Computed volume per atom, Debye temperature, band gap and density for crystals of three elements

For 15 crystals of three elements, I ran HSE06 calculations in the unnamed code and collected the volume per atom, Debye temperature, band gap and density in the table below.

| crystal | structure | volume per atom (Å³) | elastic Debye temperature (K) | band gap (eV) | density (g/cm³) |
|---|---|---|---|---|---|
| MgCd3S4 | P-43m | 24.8 | 248.7 | 2.65 | 4.11 |
| MgCdS2 | P-4m2 | 24.0 | 277.1 | 3.14 | 3.47 |
| Y3InN | Pm-3m | 22.1 | 406.4 | 0.00 | 5.93 |
| Lu4SeS3 | Pm-3m | 20.1 | 254.6 | 0.00 | 9.02 |
| CdBiO3 | R3 | 14.4 | 288.8 | 1.90 | 8.52 |
| BaSnO3 | cubic perovskite | 14.0 | 515.5 | 2.61 | 7.21 |
| KTaO3 | cubic perovskite | 12.7 | 624.8 | 3.59 | 7.03 |
| BaTiO3 | cubic perovskite | 12.6 | 630.5 | 3.26 | 6.16 |
| NaTaO3 | cubic perovskite | 12.2 | 611.8 | 3.77 | 6.84 |
| LiTaO3 | cubic perovskite | 12.1 | 609.9 | 3.83 | 6.49 |
| Ge3Sn3N8 | Imm2 | 11.4 | 627.2 | 1.85 | 7.11 |
| SrGeO3 | cubic perovskite | 10.9 | 688.3 | 2.08 | 6.32 |
| Si3Sn3N8 | Imm2 | 10.6 | 693.5 | 2.87 | 6.19 |
| CaGeO3 | cubic perovskite | 10.4 | 774.2 | 2.81 | 5.14 |
| Ti4C3N | Pm-3m | 9.8 | 1014.8 | 0.00 | 5.12 |

The Debye temperature and the volume per atom tend to move in opposite directions in this table. Compare KTaO3 with LiTaO3: at 624.8 K against 609.9 K, the Debye temperature of KTaO3 is higher, while its volume per atom of 12.7 Å³ is larger than the 12.1 Å³ of LiTaO3. Ti4C3N has the highest Debye temperature in the table at 1014.8 K, and MgCd3S4 the lowest Debye temperature at 248.7 K.